**Crystals of space group P4/nmm that contain bismuth: formation energy, lattice parameter a, density and density of states near the Fermi level**

Calculated values of formation energy, lattice parameter a, density and density of states near the Fermi level for 15 crystals of space group P4/nmm that contain bismuth follow. Method: PBEsol, program: VASP.

| crystal | formation energy (eV/atom) | a (Å) | density (g/cm³) | DOS within 0.2 eV of the Fermi level (states/eV per atom) |
|---|---|---|---|---|
| YInPt2Bi | −0.514 | 4.5145 | 11.65 | 0.567 |
| ThBiSe | −1.134 | 4.3251 | 10.59 | 0.491 |
| MgAuBi | −0.238 | 4.7070 | 10.15 | 0.243 |
| NbSiBi | −0.287 | 3.7007 | 9.56 | 0.283 |
| InBi | −0.011 | 4.8844 | 9.18 | 0.283 |
| Lu2BiP | −0.800 | 4.7883 | 8.96 | 0.201 |
| SmBiTe | −1.036 | 4.4344 | 8.92 | 3.280 |
| MgMnBi2 | 0.129 | 4.4226 | 8.70 | 0.640 |
| LiLaBi2 | −0.788 | 4.5248 | 8.61 | 0.311 |
| InBiTeO | −0.543 | 4.0622 | 8.24 | 0.406 |
| MgCuBi | −0.085 | 4.4023 | 7.90 | 0.196 |
| In2BiF | −0.781 | 4.0360 | 7.64 | 0.259 |
| CsZnBi | −0.262 | 4.8764 | 6.52 | 0.160 |
| NaZnBi | −0.185 | 4.5118 | 6.48 | 0.161 |
| Na2NdBiSb | −0.396 | 4.7046 | 5.93 | 1.132 |

- Lattice parameter a and density of states near the Fermi level look unrelated across these entries.
- The lattice parameter a is largest for InBi at 4.8844 Å and smallest for NbSiBi at 3.7007 Å.
- Similar lattice parameter a does not mean similar density of states near the Fermi level: SmBiTe and MgMnBi2 have 4.4344 Å and 4.4226 Å, yet 3.280 states/eV per atom and 0.640 states/eV per atom.

Some of these crystals exist only on paper, and calculations of this kind do not show which of them can be made.